**Computed change in volume per atom and distance to the site's neighbours for point defects in crystals that contain sulfur**

Here I report calculated change in volume per atom and distance to the site's neighbours for 11 point defects in crystals that contain sulfur. All values come from r2SCAN+D3(BJ)-ATM calculations carried out in the unnamed code.

```
crystal,crystal structure,defect,change in volume (%),mean distance to neighbours (Å)
Zn6TeSe3S2,P2,"N-doped, cell of 24 atoms",-5.290,1.978
Al4Se3S,P3m1,"Zn-doped, cell of 32 atoms",-0.689,2.413
Ga2In2Se3S,P3m1,8.33% As,-1.181,2.418
ZnCu2GeS4,Pmn2_1,"In-doped, cell of 32 atoms",1.784,2.444
PdS,P4_2/m,"Br-doped, cell of 32 atoms",1.664,2.493
MoSeS,R3m,"As-doped, −3% biaxial strain in the (0001) plane, cell of 36 atoms",-0.681,2.524
ZnCdHgS3,Cm,"As-doped, cell of 36 atoms",0.514,2.552
TiNbW2Se4S4,P-6m2,6.25% Sb,0.507,2.776
As2S3,P2_1/c,8.33% Br,2.195,2.888
NbMoSe2S2,P-6m2,25% Bi,4.095,2.972
ZrSn2SeS5,P3m1,"Bi-doped, cell of 36 atoms",0.982,3.022
```

Of all entries, Bi-doped ZrSn2SeS5 has the largest distance to the site's neighbours (3.022 Å) and N-doped Zn6TeSe3S2 the smallest (1.978 Å). In general, the change in volume per atom is larger where the distance to the site's neighbours is larger, although the trend is not strict. Compare TiNbW2Se4S4 with 6.25% Sb and In-doped ZnCu2GeS4. The distance to the site's neighbours of TiNbW2Se4S4 with 6.25% Sb is larger (2.776 Å against 2.444 Å), but its change in volume per atom is smaller (0.507 % against 1.784 %), contrary to the tendency. The mean distance to the site's neighbours is 2.325 Å for the 3 crystals that contain zinc and 2.688 Å for those that do not.